Table of volume per atom, bulk modulus, formation energy and Poisson's ratio for crystals of space group C2/m

We calculated the volume per atom, bulk modulus, formation energy and Poisson's ratio of 7 crystals of space group C2/m with MACE-MPA-0+D3(BJ), using MACE, and collected the results in the table below.

| crystal | volume per atom (Å³) | bulk modulus (GPa) | formation energy (eV/atom) | Poisson's ratio |
|---|---|---|---|---|
| GeSn2Se6 | 24.41 | 26.45 | -0.332 | 0.2696 |
| MgZn4O5 | 9.84 | 184.69 | -1.782 | 0.3156 |
| LaAlAu2O4 | 14.55 | 112.75 | -2.016 | 0.3537 |
| AlIn2Cu3O6 | 12.65 | 136.32 | -1.542 | 0.3538 |
| LaAlAg2O4 | 14.79 | 113.09 | -2.057 | 0.3565 |
| TaPb2BiO6 | 15.18 | 128.63 | -1.951 | 0.3642 |
| LaAlCu2O4 | 13.60 | 127.53 | -2.137 | 0.3726 |

Crystals with a higher formation energy tend to have a lower Poisson's ratio, though not in every case. One exception is AlIn2Cu3O6 compared with MgZn4O5: AlIn2Cu3O6 has the higher formation energy of the two (-1.542 eV/atom against -1.782 eV/atom), yet its Poisson's ratio is higher (0.3538 against 0.3156). On average, the Poisson's ratio is 0.3591 for the 4 crystals that contain aluminium and 0.3165 for all others. For the Poisson's ratio, the range runs from 0.2696 for GeSn2Se6 up to 0.3726 for LaAlCu2O4. We can follow one group of the periodic table in the series LaAlCu2O4 0.3726, LaAlAg2O4 0.3565, LaAlAu2O4 0.3537. With each step down, the Poisson's ratio drops.